Here I collect 8 elemental crystals and give their Fermi velocity and density of states near the Fermi level, each calculated with PBEsol+SOC using Elk. Before these calculations, I relaxed the crystal structures with PBEsol.

```
crystal	mean Fermi velocity (×10⁵ m/s)	DOS within 0.2 eV of the Fermi level (states/eV per atom)
Au (fcc)	12.896	0.30
Na (bcc)	10.919	0.45
Sn (I4_1/amd)	12.735	0.46
K (bcc)	8.364	0.74
Hf (hcp)	3.569	0.83
Rb (bcc)	7.305	0.89
Ni (fcc)	2.841	1.63
Pd (fcc)	2.923	2.06
```

Of all the crystals here, Au has the highest Fermi velocity (12.896 ×10⁵ m/s), while Ni has the lowest (2.841 ×10⁵ m/s). Crystals with a higher Fermi velocity mostly have a lower density of states near the Fermi level. Sn and Na go against this: with 12.735 ×10⁵ m/s against 10.919 ×10⁵ m/s, Sn has the higher Fermi velocity, while its density of states near the Fermi level (0.46 states/eV per atom) is higher than that of Na (0.45 states/eV per atom).